# Calculated values of effective electron mass and band gap for crystals that contain nitrogen

The following table gives the effective electron mass and band gap for 7 crystals that contain nitrogen. These values come from r2SCAN calculations carried out in VASP. Mean atomic masses are obtained from the formula and are not results of the calculations.

| crystal | electron mass (mₑ) | band gap (eV) | mean atomic mass (u) |
|---|---|---|---|
| Al2Ga3N5 (R3m) | 0.232 | 2.8 | 33 |
| YAlBN3 (P3m1) | 0.263 | 1.9 | 28 |
| AlGa3In2N6 (P31m) | 0.162 | 1.7 | 46 |
| Y3GaN4 (Pm) | 0.345 | 1.5 | 49 |
| AlGa2N3 (C2/m) | 0.248 | 1.5 | 35 |
| La3Si2N3O4 (I-4m2) | 0.503 | 1.4 | 48 |
| SnCN2 (R-3m) | 0.449 | 0.5 | 40 |

Crystals with a larger effective electron mass tend to have a smaller band gap. The trend does not hold for Al2Ga3N5 and AlGa3In2N6. Although the effective electron mass of Al2Ga3N5 is larger (0.232 mₑ compared with 0.162 mₑ), its band gap is larger, at 2.8 eV against 1.7 eV. The mean band gap is 2.0 eV among the 4 crystals that contain aluminium and 1.1 eV among the rest.